# Results for crystals of space group Cm: density and mean nearest-neighbour distance

Calculations with PET-OMat-S in UPET give the density and mean nearest-neighbour distance of 13 crystals of space group Cm. The table collects the results.

| crystal | density (g/cm³) | mean nearest-neighbour distance (Å) |
|---|---|---|
| Al3InO6 | 4.5 | 1.8329 |
| Si5SnC6 | 4.0 | 1.9062 |
| Sc3Al5N8 | 3.3 | 1.9357 |
| YScAl4N6 | 3.7 | 1.9469 |
| Al3Ga2In3N8 | 5.5 | 1.9645 |
| YSc3AlInN6 | 5.2 | 2.1759 |
| AlGa3As3P | 4.4 | 2.4360 |
| BaNi2GeAs | 6.5 | 2.5555 |
| GeSb2Te2S2 | 4.9 | 2.5937 |
| GePbSb2TeSe4 | 5.9 | 2.7037 |
| Ga4BiSb3 | 5.7 | 2.7038 |
| Zn2HgPbTe4 | 6.4 | 2.7522 |
| VMnAg5 | 9.0 | 2.8586 |

- On the whole, the mean nearest-neighbour distance is larger where the density is higher. This is a tendency, not a law.
- Al3InO6 is an exception. Its density is higher than that of YScAl4N6 (4.5 g/cm³ against 3.7 g/cm³). Yet its mean nearest-neighbour distance, 1.8329 Å, is smaller than that of YScAl4N6, 1.9469 Å.
- Among these crystals, the density of VMnAg5 is highest, namely 9.0 g/cm³. That of Sc3Al5N8 is lowest, namely 3.3 g/cm³.